# Films that contain tellurium: ionisation energy, electron affinity and minimum direct gap

This entry collects ionisation energy, electron affinity and minimum direct gap of 12 films that contain tellurium. We calculated everything with HSE06, using VASP. Structures come from an earlier relaxation with r2SCAN.

| crystal | crystal structure | film | ionisation energy (eV) | electron affinity (eV) | minimum direct gap (eV) |
|---|---|---|---|---|---|
| GaInTeS2(010) | Imm2 | 15.0 Å | 5.7 | 3.03 | 2.8 |
| MgHg2Te2S(11-20) | P3m1 | 4.5 Å | 6.0 | 3.50 | 2.5 |
| MgZnCd3Te5(11-20) | R3m | 9.0 Å | 5.9 | 3.47 | 2.4 |
| MgTe(10-10) | NiAs type | 10.9 Å | 6.1 | 4.04 | 2.4 |
| CdPb4Te4S(11-20) | R3m | 8.8 Å | 5.2 | 3.56 | 1.8 |
| ZnHg2Te3(010) | Imm2 | 6.9 Å | 5.5 | 3.76 | 1.7 |
| Sn3TeSe2(100) | Immm | 4.4 Å | 4.8 | 3.46 | 1.4 |
| HgTe(110) | zinc blende | 9.2 Å | 5.4 | 4.03 | 1.3 |
| Ge2TeSe(010) | Cm | 6.1 Å | 5.3 | 4.16 | 1.3 |
| Zn2CdHg3Te6(010) | Cm | 20.1 Å | 5.4 | 4.14 | 1.3 |
| Sn2Te5(010) | C2/m | 8.6 Å | 5.0 | 3.89 | 1.3 |
| ZnCd2Hg3Te3S3(010) | Cm | 19.5 Å | 5.7 | 4.79 | 0.9 |

- Of all crystals in the table, GaInTeS2(010) has the largest minimum direct gap (2.8 eV) and ZnCd2Hg3Te3S3(010) the smallest minimum direct gap (0.9 eV).
- On the whole, crystals with a larger minimum direct gap have a smaller electron affinity, though not every pair follows this.
- MgTe(10-10) and Sn3TeSe2(100) don't fit this. The minimum direct gap of MgTe(10-10) is larger (2.4 eV vs. 1.4 eV), but its electron affinity of 4.04 eV is larger than the 3.46 eV of Sn3TeSe2(100).